For 8 films that contain magnesium, we calculated the band gap, ionisation energy and electron affinity with PW91 as implemented in SIESTA 5.4.2. Before these calculations, the structures were relaxed with PBEsol, which is a different method.

| crystal | crystal structure | film | band gap (eV) | ionisation energy (eV) | electron affinity (eV) |
|---|---|---|---|---|---|
| MgSe(11-20) | wurtzite | 8.4 Å | 3.1 | 6.329 | 3.25 |
| MgZnCd2S4(11-20) | P3m1 | 4.0 Å | 3.1 | 6.398 | 3.32 |
| Mg2Zn3Se2S3(11-20) | R3m | 7.9 Å | 2.9 | 6.070 | 3.16 |
| Mg4CdS5(100) | I-4m2 | 8.1 Å | 2.9 | 6.056 | 3.19 |
| MgGeO3(001) | C2/c | 5.1 Å | 2.8 | 6.212 | 3.38 |
| MgZnO2(100) | Pmn2_1 | 8.2 Å | 2.3 | 5.683 | 3.36 |
| Mg3HgTe3S(11-20) | P3m1 | 11.1 Å | 1.8 | 5.279 | 3.49 |
| MgGeN2(100) | Pna2_1 | 13.8 Å | 1.4 | 4.627 | 3.18 |

In most cases, the crystals with the higher ionisation energy also have the larger band gap. MgGeO3(001) and Mg4CdS5(100) run against this tendency. MgGeO3(001) has the higher ionisation energy of the two (6.212 eV against 6.056 eV), yet its band gap is smaller (2.8 eV against 2.9 eV).